Using optB88-vdW in SIESTA 5.4.2, mean nearest-neighbour distance, Fermi velocity and density of states near the Fermi level were calculated for 6 crystals of three elements, and the table gives the results. The mean atomic mass is not a result of the calculations but follows directly from the formula.

```
crystal     structure  mean nearest-neighbour distance (Å)  mean Fermi velocity (×10⁵ m/s)  mean atomic mass (u)  DOS within 0.2 eV of the Fermi level (states/eV per atom)
In2CO            P3m1                               2.2267                             4.1                 64.41                                                        0.2
TiAlCu2       Heusler                               2.6049                             4.9                 50.49                                                        0.4
LuHgSn   half-Heusler                               2.9674                             5.9                164.76                                                        0.6
PtIrW2           Pmm2                               2.7598                             5.2                188.75                                                        0.5
CoNiCu2            Cm                               2.4449                             2.6                 61.18                                                        0.9
Co2GeP          P-6m2                               2.3368                             4.8                 55.37                                                        0.6
```

The mean nearest-neighbour distance is largest for LuHgSn (2.9674 Å) and smallest for In2CO (2.2267 Å). In most cases, the mean nearest-neighbour distance is larger where the Fermi velocity is higher. Compare In2CO with CoNiCu2: In2CO has the higher Fermi velocity, 4.1 ×10⁵ m/s against 2.6 ×10⁵ m/s, and still its mean nearest-neighbour distance (2.2267 Å) is smaller than that of CoNiCu2 (2.4449 Å).